The table below gives the Fermi velocity, mean nearest-neighbour distance and density of states near the Fermi level of 11 elemental crystals, calculated with AM05 in VASP.

| crystal | structure | mean Fermi velocity (×10⁵ m/s) | mean nearest-neighbour distance (Å) | DOS within 0.2 eV of the Fermi level (states/eV per atom) |
|---|---|---|---|---|
| Pd | P6_3/mmc | 2.4 | 2.73 | 2.2 |
| Ir | fcc | 7.9 | 2.70 | 0.9 |
| Co | fcc | 3.7 | 2.44 | 1.1 |
| Si | Pm-3m | 13.2 | 2.50 | 0.4 |
| Ga | fcc | 16.3 | 2.92 | 0.4 |
| Li | bcc | 8.3 | 2.98 | 0.5 |
| Ti | bcc | 3.1 | 2.78 | 2.2 |
| Pd | I4/mmm | 4.3 | 2.68 | 1.5 |
| Al | fcc | 14.8 | 2.83 | 0.4 |
| Ba | bcc | 3.8 | 4.29 | 1.2 |
| Mo | bcc | 8.1 | 2.71 | 0.6 |

The densities of states near the Fermi level and Fermi velocities broadly run in opposite directions: crystals with a higher density of states near the Fermi level mostly show a lower Fermi velocity. The tendency does not hold for Pd (I4/mmm) and Co. Here the crystal with the higher density of states near the Fermi level, Pd (I4/mmm) (1.5 states/eV per atom against 1.1 states/eV per atom), has the higher Fermi velocity (4.3 ×10⁵ m/s against 3.7 ×10⁵ m/s).